Calculations with LDA, performed in FLEUR MaX-R8.1, provide the Fermi velocity and density of states near the Fermi level of 16 crystals of three elements, which are shown in the table. The atomic positions and cell shapes were optimized in advance with another method, PBEsol. The column for mean atomic mass comes from the chemical formula alone and not from the calculations.

```
crystal                mean Fermi velocity (×10⁵ m/s)  mean atomic mass (u)  DOS within 0.2 eV of the Fermi level (states/eV per atom)
Au2BrCl (Amm2)                                   3.68                 127.3                                                       0.21
TaNbC2 (Pmm2)                                    3.56                  74.5                                                       0.81
CuSbSe2 (P3m1)                                   3.99                  85.8                                                       0.49
CrTlTe2 (P4/mmm)                                 6.16                 127.9                                                       0.49
Hf2AlN (R-3m)                                    5.12                  99.5                                                       0.33
Mn2CrAl (Heusler)                                2.40                  47.2                                                       0.83
HfAlPd2 (Heusler)                                4.68                 104.6                                                       0.59
Li2TiAl (Heusler)                                3.33                  22.2                                                       0.58
FeCoB2 (Amm2)                                    1.90                  34.1                                                       0.73
ZrMoN2 (P-3m1)                                   3.63                  53.8                                                       0.31
Sc2ZnPt (Heusler)                                4.28                  87.6                                                       0.57
Ti2CO (R-3m)                                     4.90                  30.9                                                       0.42
TiNbC (P3m1)                                     2.63                  50.9                                                       0.97
Eu2TeS (P4/mmm)                                  0.60                 115.9                                                       1.98
MgCuSn (half-Heusler)                           10.04                  68.9                                                       0.34
NbCrN2 (P4/mmm)                                  5.82                  43.2                                                       0.46
```

Among the crystals in the table, Eu2TeS has the highest density of states near the Fermi level, at 1.98 states/eV per atom, and Au2BrCl the lowest, at 0.21 states/eV per atom. As a rule, though not without exceptions, the crystals whose Fermi velocity is higher are those whose density of states near the Fermi level is lower. A case that does not fit is that of CrTlTe2 and Au2BrCl. The Fermi velocity is 6.16 ×10⁵ m/s for CrTlTe2 and 3.68 ×10⁵ m/s for Au2BrCl, and the density of states near the Fermi level is 0.49 states/eV per atom and 0.21 states/eV per atom, so the crystal with the higher Fermi velocity here has the higher density of states near the Fermi level.